Computed lattice parameter a and density of selected crystals of space group Pm-3m

We computed the lattice parameter a and density of 6 crystals of space group Pm-3m with revPBE in VASP 6.6.1. The values are listed below. No calculation is needed for the mean atomic mass, which follows from the formula.

| crystal | a (Å) | mean atomic mass (u) | density (g/cm³) |
|---|---|---|---|
| Hf3TiN4 | 4.4993 | 79.92 | 11.66 |
| Mg3VO4 | 4.3005 | 23.48 | 3.92 |
| GaAl3N4 | 4.1430 | 25.84 | 4.83 |
| VBe3O4 | 3.9425 | 17.75 | 3.85 |
| Ti3InC | 4.2710 | 54.09 | 5.76 |
| ZrHf3N4 | 4.5683 | 85.34 | 11.89 |

Ranking the crystals by mean atomic mass gives exactly the same order as ranking them by density. The density ranges from 3.85 g/cm³ for VBe3O4 to 11.89 g/cm³ for ZrHf3N4.